Electronic permittivity, mean nearest-neighbour distance, static permittivity and density of crystals that contain oxygen

Using VASP with AM05, we computed the electronic permittivity, mean nearest-neighbour distance, static permittivity and density of 17 crystals that contain oxygen. The table gives the values.

| crystal | electronic relative permittivity | mean nearest-neighbour distance (Å) | static relative permittivity | density (g/cm³) |
|---|---|---|---|---|
| SrO (rock salt) | 3.842 | 2.575 | 20.5 | 5.04 |
| SrCaO2 (P4/mmm) | 3.857 | 2.491 | 36.4 | 4.28 |
| CaO (rock salt) | 3.843 | 2.391 | 16.7 | 3.41 |
| BaZrO3 (I4/mcm) | 4.915 | 2.245 | 61.1 | 6.27 |
| LaGaO3 (R-3c) | 5.027 | 2.061 | 36.6 | 7.27 |
| Sr2SiO4 (I4/mmm) | 3.816 | 2.028 | 16.8 | 5.29 |
| Li2O (antifluorite) | 2.880 | 1.998 | 7.6 | 2.02 |
| SrSiO3 (cubic perovskite) | 3.962 | 1.981 | 19.6 | 5.55 |
| Ca2SiO4 (I4/mmm) | 3.778 | 1.938 | 16.3 | 3.87 |
| Be4Se3O (P-43m) | 6.121 | 1.938 | 9.7 | 4.29 |
| Be4S3O (P-43m) | 5.232 | 1.876 | 8.5 | 2.54 |
| MgTiO3 (P4mm) | 4.083 | 1.875 | 13.0 | 3.20 |
| SiO2 (Pa-3) | 4.024 | 1.819 | 14.6 | 4.52 |
| Be4SO3 (P-43m) | 3.919 | 1.752 | 9.2 | 2.80 |
| TiSiO4 (F-43m) | 2.598 | 1.656 | 4.9 | 1.88 |
| BeO (zinc blende) | 3.125 | 1.649 | 7.1 | 3.01 |
| BeO (P4_2/mnm) | 3.029 | 1.620 | 6.9 | 2.89 |

Crystals with a higher static permittivity mostly had a higher density as well, though not in every case. Comparing SrCaO2 with Sr2SiO4 gave an exception. SrCaO2 had a higher static permittivity, 36.4 against 16.8, and still a density that was lower, 4.28 g/cm³ against 5.29 g/cm³. Taking only the 5 crystals that contain beryllium gave a mean static permittivity of 8.3. The other crystals averaged 22.0.